# Calculated mean nearest-neighbour distance and formation energy of crystals of space group P3m1

This table contains mean nearest-neighbour distance and formation energy of 15 crystals of space group P3m1, computed at the r2SCAN level with VASP 6.6.1.

```
crystal       mean nearest-neighbour distance (Å)  formation energy (eV/atom)
B2AsN                                        1.73                      0.0977
Zr3Hf3Al6C10                                 2.13                     -0.7770
Si4Ge3Sn2C3                                  2.14                      0.4123
Al8Sb3P2N3                                   2.23                     -0.3643
ScInAsN                                      2.29                     -0.7768
La2LuY3O9                                    2.32                     -3.7959
Mg2Cu4Se3S3                                  2.33                     -0.5807
CuHgSeS                                      2.40                     -0.1629
Zn2TeS                                       2.42                     -0.6944
Si3Ge3Sn2                                    2.44                      0.1006
TiWSi                                        2.55                      0.0722
CoPd3Te2S2                                   2.57                     -0.1938
Mg3TeSe2                                     2.60                     -1.3080
MgZn2Te3                                     2.67                     -0.7138
AuPdSn2                                      2.77                     -0.3254
```

The mean nearest-neighbour distance is largest for AuPdSn2 and smallest for B2AsN, with values of 2.77 Å and 1.73 Å respectively. The formation energy and the mean nearest-neighbour distance do not appear to be related in any clear way here.